**Crystals that contain silicon: density of states near the Fermi level and Fermi velocity**

For this part of the report we calculated the density of states near the Fermi level and Fermi velocity of 13 crystals that contain silicon using WC in FLEUR MaX-R8.1, and the results are collected in the table. The structures we used were relaxed beforehand with a different method, PBE. Unlike the other columns, the mean atomic mass is taken from the formula and not from the calculations.

```
crystal,mean atomic mass (u),DOS within 0.2 eV of the Fermi level (states/eV per atom),mean Fermi velocity (×10⁵ m/s)
Pt2Si (antifluorite),139,0.58,5.05
SiGe2Pb (R3m),95,0.16,6.18
MgSiSb2 (R-3m),74,0.55,6.95
TiTaSi2 (Immm),71,0.48,5.41
CoRuSiGe (P4mm),65,0.72,2.35
CoPdSi (half-Heusler),64,0.62,4.32
CoRuSi2 (P4/mmm),54,0.43,4.11
VCo2Si (Heusler),49,0.98,1.90
Ni2Si (antifluorite),48,0.71,4.32
CoSi (CsCl type),44,0.88,2.53
FeSi2 (fluorite),37,0.89,4.06
MoSiC2 (P-4m2),37,0.69,3.82
SiC (WC type),20,0.29,10.71
```

Most of the time, the crystals whose Fermi velocity is higher are the ones whose density of states near the Fermi level is lower. One case that goes against this is Pt2Si compared with CoRuSi2. With a Fermi velocity of 5.05 ×10⁵ m/s against 4.11 ×10⁵ m/s, Pt2Si has the higher Fermi velocity, but its density of states near the Fermi level of 0.58 states/eV per atom is higher than the 0.43 states/eV per atom of CoRuSi2. FeSi2 and CoRuSiGe also break the pattern: FeSi2 has the higher Fermi velocity (4.06 ×10⁵ m/s against 2.35 ×10⁵ m/s), yet its density of states near the Fermi level of 0.89 states/eV per atom is higher than the 0.72 states/eV per atom of CoRuSiGe.